For 7 crystals that contain germanium, the density and volume per atom were calculated with rigid-ion Morse using LAMMPS. The results are given in the table below.

```
crystal                density (g/cm³)  volume per atom (Å³)
Ge2SnO6 (C222)                     3.5                 19.20
BaSrCaMgGe2O8 (P3m1)               4.8                 14.01
MgZnGeO4 (I2_12_12_1)              4.4                 12.20
ZrTi2GeO8 (Cmmm)                   5.0                 10.76
Mg3ZnGe2O8 (R-3m)                  4.7                 10.29
Al2Co3GeO8 (Imm2)                  5.2                  9.82
SiGe3O8 (P2/m)                     5.7                  9.13
```

In most cases, a higher density was accompanied by a smaller volume per atom. For BaSrCaMgGe2O8 and MgZnGeO4, the relation was reversed: BaSrCaMgGe2O8 had the higher density (4.8 g/cm³, compared with 4.4 g/cm³), yet its volume per atom (14.01 Å³) was larger than that of MgZnGeO4 (12.20 Å³). Despite taking up more volume per atom, BaSrCaMgGe2O8 is denser than MgZnGeO4. Its atoms weigh 40.18 u on average, compared with 32.33 u for MgZnGeO4, and this accounts for the difference. The volume per atom was largest for Ge2SnO6 (19.20 Å³) and smallest for SiGe3O8 (9.13 Å³).